**Table of maximum zone-centre phonon frequency without LO shift, lattice parameter a and minimum optical phonon frequency for crystals of space group Pmm2 that contain sulfur**

The maximum zone-centre phonon frequency without LO shift, lattice parameter a and minimum optical phonon frequency of 10 crystals of space group Pmm2 that contain sulfur were calculated with SevenNet-l3i5 in SevenNet and are tabulated below.

\begin{tabular}{lrrr}
\hline
crystal & max. phonon at Γ, no LO shift (cm⁻¹) & a (Å) & min. optical phonon at Γ (cm⁻¹) \\
\hline
MnBeSeS & 516.06 & 3.737 & 102.3 \\
BeCdSeS & 518.41 & 3.777 & 76.2 \\
BePbSeS & 520.90 & 3.685 & 58.1 \\
Zr3HfS8 & 358.95 & 4.443 & 46.0 \\
Cd4Te3S & 229.46 & 4.559 & 29.3 \\
Pb8Te3Se3S2 & 200.84 & 4.449 & -68.3 \\
Sn8Te3Se3S2 & 215.70 & 4.332 & -85.0 \\
Ba2ZrTiS6 & 397.33 & 4.954 & -86.5 \\
Cd8Te3Se3S2 & 256.01 & 3.909 & -97.6 \\
Ta2NbPS10 & 390.92 & 4.628 & -318.3 \\
\hline
\end{tabular}

Minimum optical phonon frequency and lattice parameter a tend to move in opposite directions, a higher minimum optical phonon frequency mostly going with a smaller lattice parameter a. The tendency does not hold for Cd4Te3S and Cd8Te3Se3S2: the minimum optical phonon frequency of Cd4Te3S is higher (29.3 cm⁻¹ against −97.6 cm⁻¹), while its lattice parameter a is larger (4.559 Å against 3.909 Å). BePbSeS has the smallest lattice parameter a (3.685 Å), and Ba2ZrTiS6 the largest (4.954 Å).

The table reports imaginary phonon frequencies with a negative sign. A structure with such a frequency is not stable in the form considered.